# Results: minimum direct gap and effective hole mass for crystals that contain arsenic

This table holds the minimum direct gap and effective hole mass of 19 crystals that contain arsenic, calculated with PBE+D3(BJ) in CP2K. I did not relax the structures with the method used for these numbers. They were relaxed with PBEsol first.

| crystal | structure | minimum direct gap (eV) | hole mass (mₑ) |
|---|---|---|---|
| Zn2As2O7 | C2/m | 2.27 | 1.86 |
| Cd2As2O7 | C2/m | 2.00 | 1.64 |
| Mg2As2O7 | C2/m | 3.14 | 1.39 |
| Li3As | P6_3/mmc | 1.97 | 0.51 |
| Mg6AsP3 | R-3m | 0.79 | 0.44 |
| Al3AsP2 | P3m1 | 2.40 | 0.32 |
| Al5As2P3 | R3m | 2.31 | 0.31 |
| Al2AsP | R3m | 2.21 | 0.28 |
| AlGaAsP | Pmc2_1 | 1.30 | 0.27 |
| B4SbAs2P | P-42m | 1.07 | 0.25 |
| AlGa4AsP4 | Imm2 | 1.50 | 0.21 |
| Li5AsO | F-43m | 0.42 | 0.20 |
| Al4Sb3As | P-43m | 0.94 | 0.18 |
| AlGa2As2P | Pm | 1.15 | 0.16 |
| Ga5As2P3 | Cm | 1.22 | 0.16 |
| AlIn4AsP4 | Imm2 | 0.79 | 0.15 |
| Al2Ga3InAs6 | P31m | 0.46 | 0.12 |
| AlIn5As2P4 | Cm | 0.52 | 0.11 |
| Ga5As4P | R3m | 0.63 | 0.10 |

Sorting by minimum direct gap roughly sorts by effective hole mass too, since larger minimum direct gaps tend to come with larger effective hole masses. An exception is AlGa4AsP4: its minimum direct gap is larger than that of Mg6AsP3 (1.50 eV against 0.79 eV), yet its effective hole mass is smaller (0.21 mₑ against 0.44 mₑ).

Zn2As2O7 and Al5As2P3 have nearly the same minimum direct gap (2.27 eV and 2.31 eV) but clearly different effective hole masses: 1.86 mₑ and 0.31 mₑ. Among the entries, 4 crystals contain oxygen. Their mean effective hole mass is 1.27 mₑ, while the others average 0.24 mₑ.